Layer spacing, maximum atomic spin moment, energy above the bulk and mean nearest-neighbour distance of sheets that contain chromium

Each row of the table is one of 17 sheets that contain chromium, and the columns give the layer spacing, maximum atomic spin moment, energy above the bulk and mean nearest-neighbour distance. These values were obtained by calculation with rev-vdW-DF2 in VASP 6.6.1.

```
crystal,form,layer spacing (Å),max. spin moment of an atom (μB),energy above the bulk (J/m²),mean nearest-neighbour distance (Å)
CrTe2,5 layers,6.104,2.701,0.56,2.684
CrTeSe,3 layers,6.176,2.596,0.47,2.543
CrPCl,4 layers,5.536,2.357,0.44,2.354
CrPI,2 layers,6.137,2.380,0.44,2.503
CrCuTe2,3 layers,6.069,3.006,0.43,2.633
CrAsBr,2 layers,5.754,2.450,0.40,2.478
Cr2TeSe,2 layers,6.422,0.373,0.40,2.473
CrGeTe3,2 layers,6.828,3.014,0.33,2.608
CrSiTe3,2 layers,6.845,3.025,0.32,2.538
CrGaS2Br2,2 layers,8.010,2.840,0.24,2.453
Cr2Br3Cl3,2 layers,5.936,2.877,0.24,2.407
CrBiS2Br2,2 layers,8.355,2.982,0.23,2.592
Cr3AlCl4O4,2 layers,7.771,2.826,0.23,2.073
CrAlCl2O2,2 layers,7.798,2.809,0.23,2.063
Cr2Cl3F3,2 layers,5.208,2.837,0.23,2.101
VCrCl2O2,3 layers,7.782,2.884,0.22,2.089
Cr3InCl4O4,2 layers,7.918,2.850,0.22,2.120
```

As a rough rule, crystals with a higher energy above the bulk also tend to have a larger mean nearest-neighbour distance. CrPCl and CrBiS2Br2 run against this tendency. CrPCl has the higher energy above the bulk of the two (0.44 J/m² and 0.23 J/m²), while its mean nearest-neighbour distance is smaller (2.354 Å and 2.592 Å). Judging by energy above the bulk alone, you might expect the trend to hold for CrPI and CrGeTe3, since CrPI has the higher energy above the bulk (0.44 J/m² against 0.33 J/m²). It does not hold here either: the mean nearest-neighbour distance of CrPI, 2.503 Å, is smaller than the 2.608 Å found for CrGeTe3. Start by finding the ends of the range. CrTe2 has the largest mean nearest-neighbour distance in the table, 2.684 Å, and CrAlCl2O2 has the smallest mean nearest-neighbour distance, 2.063 Å.